Below are 14 films with (110) faces. Their work function and density of states near the Fermi level were calculated with r2SCAN. The program was VASP. Before these calculations, all structures were relaxed with PBEsol.

```
crystal        crystal structure                     film  work function (eV)  DOS within 0.2 eV of the Fermi level (states/eV per atom)
NiRuSi2(110)              P4/mmm                    4.1 Å                5.00                                                      0.408
NiSi(110)                   Pmmn                    8.8 Å                4.86                                                      0.239
GaFe3(110)                 Fm-3m                    8.0 Å                4.74                                                      0.715
MnNiSb(110)         half-Heusler                   10.3 Å                4.58                                                      0.365
W2MoSi6(110)              I4/mmm                    9.1 Å                4.29                                                      0.410
WMoN(110)                 I4_1md                    6.0 Å                4.17                                                      0.740
LiBeCuIr(110)              F-43m                    9.8 Å                3.69                                                      0.306
LiAl(110)                  Fd-3m                    4.5 Å                3.66                                                      0.310
TiTaSi4(110)                C2/m                    6.8 Å                3.60                                                      0.584
LiBi(110)                 P4/mmm                    4.7 Å                3.35                                                      0.386
ScS(110)               rock salt                   14.6 Å                2.96                                                      0.553
Ac(110)                        –  10 Å, Ac at the surface                2.73                                                      1.602
ZrHfNbN3(110)               I4mm                    6.7 Å                2.32                                                      0.448
LaH2(110)               fluorite                    9.9 Å                1.62                                                      0.300
```

The largest work function in the table belongs to NiRuSi2(110), at 5.00 eV. The smallest belongs to LaH2(110), at 1.62 eV. In this table the work function and the density of states near the Fermi level show no clear relation. Group the crystals by whether they contain nickel. There are 3 that do, with a mean work function of 4.81 eV. The others have a mean work function of 3.38 eV.